# Computed minimum direct gap, effective electron mass and effective hole mass: crystals of three elements

The table lists the minimum direct gap, effective electron mass and effective hole mass of 7 crystals of three elements, as calculated with PBE+D3 in GPAW. All structures had been relaxed beforehand, with r2SCAN. Unlike the other columns, the mean atomic mass follows directly from the formula.

<table>
<tr><th>crystal</th><th>structure</th><th>mean atomic mass (u)</th><th>minimum direct gap (eV)</th><th>electron mass (mₑ)</th><th>hole mass (mₑ)</th></tr>
<tr><td>MgCd5S6</td><td>Cm</td><td>65</td><td>1.4</td><td>0.15</td><td>0.36</td></tr>
<tr><td>LiAgCl2</td><td>R-3m</td><td>46</td><td>2.9</td><td>0.38</td><td>1.02</td></tr>
<tr><td>AlPO4</td><td>I-4</td><td>20</td><td>5.9</td><td>0.57</td><td>4.09</td></tr>
<tr><td>Cd5HgS6</td><td>Cm</td><td>80</td><td>0.8</td><td>0.10</td><td>0.24</td></tr>
<tr><td>LiAuCl2</td><td>R-3m</td><td>69</td><td>1.4</td><td>0.35</td><td>1.04</td></tr>
<tr><td>ZnCd5S6</td><td>Cm</td><td>68</td><td>1.2</td><td>0.13</td><td>0.31</td></tr>
<tr><td>LiCuCl2</td><td>R-3m</td><td>35</td><td>1.7</td><td>0.37</td><td>2.09</td></tr>
</table>

- The largest effective hole mass in the table is found for AlPO4 (4.09 mₑ), the smallest for Cd5HgS6 (0.24 mₑ).
- Crystals with a larger effective hole mass tend to have a larger effective electron mass as well.
- This does not hold for every pair. LiAuCl2 has a larger effective hole mass than LiAgCl2 (1.04 mₑ against 1.02 mₑ), but a smaller effective electron mass (0.35 mₑ against 0.38 mₑ).
- The effective hole mass does not follow a single direction down the group (LiCuCl2 2.09 mₑ, LiAgCl2 1.02 mₑ, LiAuCl2 1.04 mₑ).